Listed below are 13 crystals of two elements together with their maximum zone-centre phonon frequency without LO shift, transverse speed of sound and longitudinal speed of sound. These quantities were computed at the PET-OMat-S+D3(BJ) level, and UPET was used for all calculations.

```json
[
  {"crystal": "BaTe", "structure": "rock salt", "max. phonon at Γ, no LO shift (cm⁻¹)": 95.2, "transverse speed of sound (km/s)": 1.8, "longitudinal speed of sound (km/s)": 3.22},
  {"crystal": "BaSe", "structure": "rock salt", "max. phonon at Γ, no LO shift (cm⁻¹)": 107.1, "transverse speed of sound (km/s)": 2.1, "longitudinal speed of sound (km/s)": 3.68},
  {"crystal": "CdTe", "structure": "zinc blende", "max. phonon at Γ, no LO shift (cm⁻¹)": 139.4, "transverse speed of sound (km/s)": 1.3, "longitudinal speed of sound (km/s)": 2.96},
  {"crystal": "CdTe", "structure": "wurtzite", "max. phonon at Γ, no LO shift (cm⁻¹)": 147.6, "transverse speed of sound (km/s)": 1.5, "longitudinal speed of sound (km/s)": 3.15},
  {"crystal": "InAs", "structure": "wurtzite", "max. phonon at Γ, no LO shift (cm⁻¹)": 208.7, "transverse speed of sound (km/s)": 2.1, "longitudinal speed of sound (km/s)": 3.94},
  {"crystal": "GaSb", "structure": "zinc blende", "max. phonon at Γ, no LO shift (cm⁻¹)": 222.2, "transverse speed of sound (km/s)": 2.4, "longitudinal speed of sound (km/s)": 4.03},
  {"crystal": "ZnS", "structure": "zinc blende", "max. phonon at Γ, no LO shift (cm⁻¹)": 277.3, "transverse speed of sound (km/s)": 2.8, "longitudinal speed of sound (km/s)": 5.39},
  {"crystal": "InN", "structure": "zinc blende", "max. phonon at Γ, no LO shift (cm⁻¹)": 448.5, "transverse speed of sound (km/s)": 2.8, "longitudinal speed of sound (km/s)": 5.41},
  {"crystal": "ZnO", "structure": "wurtzite", "max. phonon at Γ, no LO shift (cm⁻¹)": 530.0, "transverse speed of sound (km/s)": 2.8, "longitudinal speed of sound (km/s)": 5.90},
  {"crystal": "ZrO2", "structure": "P4_2/nmc", "max. phonon at Γ, no LO shift (cm⁻¹)": 635.1, "transverse speed of sound (km/s)": 3.5, "longitudinal speed of sound (km/s)": 6.82},
  {"crystal": "GaN", "structure": "wurtzite", "max. phonon at Γ, no LO shift (cm⁻¹)": 684.0, "transverse speed of sound (km/s)": 4.4, "longitudinal speed of sound (km/s)": 7.37},
  {"crystal": "AlN", "structure": "wurtzite", "max. phonon at Γ, no LO shift (cm⁻¹)": 721.5, "transverse speed of sound (km/s)": 6.1, "longitudinal speed of sound (km/s)": 10.50},
  {"crystal": "Sn3N4", "structure": "P6_3/m", "max. phonon at Γ, no LO shift (cm⁻¹)": 755.2, "transverse speed of sound (km/s)": 1.9, "longitudinal speed of sound (km/s)": 4.94}
]
```

The highest maximum zone-centre phonon frequency without LO shift in the table is found for Sn3N4 (755.2 cm⁻¹), and the lowest for BaTe (95.2 cm⁻¹). Crystals with a higher maximum zone-centre phonon frequency without LO shift tend to have a higher longitudinal speed of sound as well. This tendency does not hold for Sn3N4 and ZnO. Although Sn3N4 has the higher maximum zone-centre phonon frequency without LO shift of the two (755.2 cm⁻¹ against 530.0 cm⁻¹), its longitudinal speed of sound, 4.94 km/s, is lower than that of ZnO, 5.90 km/s. Another deviation is observed for CdTe (zinc blende), whose maximum zone-centre phonon frequency without LO shift is higher than that of BaTe (139.4 cm⁻¹ versus 95.2 cm⁻¹). Nevertheless, the longitudinal speed of sound obtained for CdTe (zinc blende), 2.96 km/s, is lower than the 3.22 km/s found for BaTe.